# Data on point defects in crystals that contain phosphorus: defect formation energy and density of states near the Fermi level

The table lists the defect formation energy and density of states near the Fermi level of 11 point defects in crystals that contain phosphorus, calculated with PBE in GPAW 26.7.0.

| crystal | crystal structure | defect | defect formation energy (eV) | DOS within 0.4 eV of the Fermi level (states/eV per atom) |
|---|---|---|---|---|
| Na2Re2AsP | P4mm | As vacancy, +3% biaxial strain in the (001) plane, cell of 23 atoms | 3.156 | 0.601 |
| WP | Pnma | P vacancy, cell of 31 atoms | 3.050 | 0.524 |
| LaRu2P2 | I4/mmm | Ru-on-La antisite, cell of 25 atoms | 3.716 | 0.444 |
| TaP2 | I4/mmm | Ta-on-P antisite, cell of 27 atoms | 2.788 | 0.422 |
| BaPtP | P2_13 | Pt-on-P antisite, cell of 24 atoms | 1.399 | 0.390 |
| TiWPC | P-6m2 | C vacancy, cell of 31 atoms | 1.030 | 0.378 |
| Al2AsP | R-3m | P-on-Al antisite, cell of 52 atoms | 1.063 | 0.318 |
| Cu3P | P-3c1 | Cu-on-P antisite, cell of 24 atoms | 0.458 | 0.254 |
| AlInB2P4 | R3m | Al vacancy, cell of 31 atoms | 2.455 | 0.209 |
| In3Sb2P | P3m1 | Sb vacancy (site 1 of 2), cell of 23 atoms | 2.024 | 0.192 |
| Sr2AgAuP2 | P-6m2 | P-on-Ag antisite, cell of 24 atoms | 0.781 | 0.128 |

The As vacancy in Na2Re2AsP has the highest density of states near the Fermi level, 0.601 states/eV per atom, while the P-on-Ag antisite in Sr2AgAuP2 has the lowest, 0.128 states/eV per atom. A higher density of states near the Fermi level is, as a rule, accompanied by a higher defect formation energy. Compare the C vacancy in TiWPC and the Al vacancy in AlInB2P4: the density of states near the Fermi level is 0.378 states/eV per atom for the C vacancy in TiWPC and 0.209 states/eV per atom for the Al vacancy in AlInB2P4, while the defect formation energy is 1.030 eV and 2.455 eV. So the crystal with the higher density of states near the Fermi level here has the lower defect formation energy. Only neutral defects are considered. Atoms removed or added are exchanged with the pure elements.